Crystals of space group R3: calculated density, maximum atomic spin moment and mean nearest-neighbour distance

For 15 crystals of space group R3, we calculated the density, maximum atomic spin moment and mean nearest-neighbour distance with PBE, using VASP 6.6.1, and the results are collected in the table below. The mean atomic mass listed here is fixed by the formula and is therefore not an outcome of the calculations.

| crystal | mean atomic mass (u) | density (g/cm³) | max. spin moment of an atom (μB) | mean nearest-neighbour distance (Å) |
|---|---|---|---|---|
| MnCdSn2O6 | 50.08 | 6.4 | 4.45 | 2.10 |
| GaFeBi2O6 | 63.95 | 8.2 | 3.93 | 2.03 |
| FeCuGe2O6 | 36.06 | 5.8 | 3.86 | 1.92 |
| Sc2CrFeO6 | 29.37 | 4.5 | 3.82 | 1.99 |
| FeRuSb2O6 | 49.64 | 6.3 | 3.66 | 2.03 |
| SrFeReAsO6 | 50.06 | 6.2 | 3.50 | 1.97 |
| CoSbO3 | 45.74 | 6.3 | 2.41 | 2.06 |
| TaV2MoSe6 | 85.26 | 7.1 | 1.69 | 2.54 |
| HfTiNi2O6 | 43.97 | 6.7 | 1.56 | 1.98 |
| Ni2PtTeO6 | 53.61 | 7.7 | 1.54 | 2.07 |
| Ni3TeO6 | 39.97 | 6.2 | 1.51 | 2.01 |
| Ti2Ni2N3F3 | 31.21 | 4.5 | 1.36 | 1.97 |
| V3GaO6 | 31.85 | 2.5 | 1.07 | 1.76 |
| La2TiBiO6 | 63.07 | 6.4 | 0.35 | 2.13 |
| Co3RuSi4 | 48.78 | 7.0 | 0.29 | 2.32 |

The largest maximum atomic spin moment in the table belongs to MnCdSn2O6 (4.45 μB), and the smallest belongs to Co3RuSi4 (0.29 μB). Within this table, the mean atomic mass and the maximum atomic spin moment show no clear relation to each other. The mean maximum atomic spin moment is 3.75 μB among the 5 crystals that contain iron and 1.62 μB among the rest. Because PBE usually overestimates volumes slightly, the densities derived from it are slightly too low.